# Calculated band gap and electron affinity: films with (11-20) faces

Each row holds one of 15 films with (11-20) faces. The columns give band gap and electron affinity. The values come from calculations with PW91 in SIESTA 5.4.2. The structures used here come from an earlier relaxation with PBE.

```
crystal            crystal structure    film  band gap (eV)  electron affinity (eV)
Zn5SeS4(11-20)                   R3m   3.9 Å           3.18                   3.039
LiO(11-20)                  P6_3/mmc   4.7 Å           1.83                   2.602
Li2TaSbO6(11-20)                 R-3   7.8 Å           1.97                   5.154
AlInSbAs(11-20)                  R3m   4.4 Å           1.59                   3.509
MgZn2SeS2(11-20)                P3m1   7.9 Å           2.71                   3.317
AlInCdO4(11-20)                  R3m   6.7 Å           1.24                   4.814
InBPN(11-20)                    P3m1  10.1 Å           0.35                   4.221
AlBN2(11-20)                    P3m1   4.3 Å           1.82                   3.141
CaHCl(11-20)                P6_3/mmc   7.7 Å           3.49                   1.378
Sn4PbTe2S3(11-20)                R3m   8.6 Å           0.97                   3.523
NaHClF(11-20)                    R3m  10.2 Å           4.93                   1.865
SiC3(11-20)                      R3m   4.3 Å           0.48                   4.086
AlGa2SbP2(11-20)                P3m1   6.1 Å           0.28                   4.739
Al2BAs3(11-20)                  P3m1   5.8 Å           0.21                   4.261
GaInP2(11-20)                    R3m   8.1 Å           1.42                   3.787
```

- The table shows a tendency. As the band gap grows, the electron affinity mostly falls.
- Compare Li2TaSbO6(11-20) with Sn4PbTe2S3(11-20). The band gap of Li2TaSbO6(11-20) is larger: 1.97 eV against 0.97 eV. The electron affinity of Li2TaSbO6(11-20) is larger: 5.154 eV against 3.523 eV.
- The tendency also fails for AlInCdO4(11-20) and InBPN(11-20). AlInCdO4(11-20) has the larger band gap, with 1.24 eV compared with 0.35 eV. Its electron affinity of 4.814 eV is nonetheless larger than the value of 4.221 eV for InBPN(11-20).